Listed below are the Fermi velocity and density of states near the Fermi level of 9 elemental crystals, as calculated with LAK using VASP 6.6.1. All calculations were performed on structures previously relaxed with PBE.

| crystal | mean Fermi velocity (×10⁵ m/s) | DOS within 0.2 eV of the Fermi level (states/eV per atom) |
|---|---|---|
| V (bcc) | 4.1 | 1.635 |
| Ir (hcp) | 5.4 | 1.161 |
| Ti (fcc) | 3.5 | 1.420 |
| Ni (fcc) | 3.7 | 1.128 |
| Ge (I4_1/amd) | 14.1 | 0.373 |
| Ag (P6_3/mmc) | 14.5 | 0.263 |
| Li (bcc) | 9.7 | 0.416 |
| Fe (bcc) | 5.1 | 0.644 |
| Mo (bcc) | 8.5 | 0.531 |

The densities of states near the Fermi level and Fermi velocities in the table are broadly anticorrelated: crystals with a higher density of states near the Fermi level mostly show a lower Fermi velocity. This trend is not followed by V and Ti. For V, the density of states near the Fermi level is 1.635 states/eV per atom and the Fermi velocity is 4.1 ×10⁵ m/s, while for Ti they are 1.420 states/eV per atom and 3.5 ×10⁵ m/s. Thus the density of states near the Fermi level of V is higher, but its Fermi velocity is higher. The density of states near the Fermi level is highest for V (1.635 states/eV per atom) and lowest for Ag (0.263 states/eV per atom).